**Crystals that contain yttrium: calculated mean nearest-neighbour distance and band gap**

This table holds calculated values, not measured ones: the mean nearest-neighbour distance and band gap of 13 crystals that contain yttrium, obtained with rVV10 in VASP. The mean atomic mass is given by the formula and does not depend on the calculations.

```json
[
  {"crystal": "YAl3N4", "structure": "P-43m", "mean nearest-neighbour distance (Å)": 1.99, "band gap (eV)": 2.27, "mean atomic mass (u)": 28},
  {"crystal": "RbYS2", "structure": "R-3m", "mean nearest-neighbour distance (Å)": 2.92, "band gap (eV)": 2.23, "mean atomic mass (u)": 60},
  {"crystal": "YTlS2", "structure": "R-3m", "mean nearest-neighbour distance (Å)": 2.89, "band gap (eV)": 1.45, "mean atomic mass (u)": 89},
  {"crystal": "YGaIn2O6", "structure": "P-6m2", "mean nearest-neighbour distance (Å)": 2.12, "band gap (eV)": 1.07, "mean atomic mass (u)": 48},
  {"crystal": "Y2Ge2Te5", "structure": "P-3m1", "mean nearest-neighbour distance (Å)": 3.04, "band gap (eV)": 0.90, "mean atomic mass (u)": 107},
  {"crystal": "Y2PF3", "structure": "Cmmm", "mean nearest-neighbour distance (Å)": 2.28, "band gap (eV)": 0.79, "mean atomic mass (u)": 44},
  {"crystal": "Y2Ge2O5", "structure": "P-3m1", "mean nearest-neighbour distance (Å)": 2.32, "band gap (eV)": 0.74, "mean atomic mass (u)": 45},
  {"crystal": "YPbAsI2", "structure": "P-6m2", "mean nearest-neighbour distance (Å)": 3.10, "band gap (eV)": 0.63, "mean atomic mass (u)": 125},
  {"crystal": "YPbPI2", "structure": "P-6m2", "mean nearest-neighbour distance (Å)": 3.06, "band gap (eV)": 0.55, "mean atomic mass (u)": 116},
  {"crystal": "YPbSbI2", "structure": "P-6m2", "mean nearest-neighbour distance (Å)": 3.21, "band gap (eV)": 0.41, "mean atomic mass (u)": 134},
  {"crystal": "YPbI2N", "structure": "P-6m2", "mean nearest-neighbour distance (Å)": 2.83, "band gap (eV)": 0.00, "mean atomic mass (u)": 113},
  {"crystal": "YZn", "structure": "CsCl type", "mean nearest-neighbour distance (Å)": 3.10, "band gap (eV)": 0.00, "mean atomic mass (u)": 77},
  {"crystal": "YIr", "structure": "CsCl type", "mean nearest-neighbour distance (Å)": 3.00, "band gap (eV)": 0.00, "mean atomic mass (u)": 141}
]
```

I find the largest mean nearest-neighbour distance for YPbSbI2, 3.21 Å, and the smallest for YAl3N4, 1.99 Å. Crystals with a higher mean atomic mass mostly have a larger mean nearest-neighbour distance as well. The tendency does not hold for YIr and YZn. The mean atomic mass of YIr is 141 u and that of YZn is 77 u, but the mean nearest-neighbour distance of YIr, 3.00 Å, is smaller than the 3.10 Å of YZn. The series YPbPI2 3.06 Å, YPbAsI2 3.10 Å, YPbSbI2 3.21 Å differs in a single element, taken from successive rows of one group, and the mean nearest-neighbour distance grows from each member to the next.